Calculated elastic constant C13, elastic constant C11, elastic constant C12 and Debye temperature for crystals that contain germanium

So what we're looking at is elastic constant C13, elastic constant C11, elastic constant C12 and Debye temperature for 9 crystals that contain germanium, all calculated with PET-MAD-S 1.6 in UPET 0.3.1.

```
crystal       structure  C13 (GPa)  C11 (GPa)  C12 (GPa)  elastic Debye temperature (K)
Si3Ge3N8             R3     117.19      458.3     152.06                          806.0
WMoSi2Ge2          P4mm      83.80      346.2     103.75                          551.5
GeSiC2            I-42d     117.72      341.3     119.72                          873.7
TaRuGe            P-6m2      75.55      332.0     248.86                          267.4
Hf2GeN4           I-42d     100.14      300.5     148.20                          470.1
CuAuGe2           P-3m1      66.93      134.0      92.06                          232.7
Si4Ge5Sn          I-4m2      51.35      132.1      32.43                          360.7
Cu3AgGe4P4S4        R3m      49.02      115.7      49.02                          332.3
GeSnS2           P4/mmm      15.00       94.6      57.87                          297.2
```

Now compare Debye temperature with elastic constant C13: crystals with a higher Debye temperature mostly have a higher elastic constant C13 too. If you compare Si4Ge5Sn with TaRuGe, it goes against the trend. Si4Ge5Sn has the higher Debye temperature (360.7 K against 267.4 K), and still its elastic constant C13 (51.35 GPa) is lower than that of TaRuGe (75.55 GPa). Likewise for Cu3AgGe4P4S4 and CuAuGe2: Cu3AgGe4P4S4 comes with the higher Debye temperature (332.3 K versus 232.7 K), and still the elastic constant C13 of Cu3AgGe4P4S4 is lower than that of CuAuGe2, 49.02 GPa as opposed to 66.93 GPa. The Debye temperature spans from 232.7 K for CuAuGe2 up to 873.7 K for GeSiC2.